Here we collect the mean nearest-neighbour distance and work function of 16 single layers that contain tellurium. The values come from calculations with LDA, run in GPAW.

```
crystal     mean nearest-neighbour distance (Å)  work function (eV)
InSbTeSe2                                 2.776                 5.7
SnTeSe                                    2.773                 5.5
Zr2PtSnTe8                                2.752                 5.0
GeTe                                      2.720                 4.7
NbWTe4                                    2.704                 5.2
CrSnTe3                                   2.701                 4.9
HfTeSe                                    2.695                 5.0
WTe2                                      2.688                 4.6
TaNbPdTe6                                 2.677                 4.8
ReMoTe4                                   2.657                 4.6
TlGeTe                                    2.654                 5.3
Ti2Te3S                                   2.576                 5.0
PtTeSe                                    2.573                 5.0
ReTeSe                                    2.562                 4.5
Ti2Te2SeS                                 2.526                 5.2
Nb4TeSe4S3                                2.506                 5.1
```

The work function ranges from 4.5 eV for ReTeSe to 5.7 eV for InSbTeSe2. The work function and the mean nearest-neighbour distance appear unrelated in this table.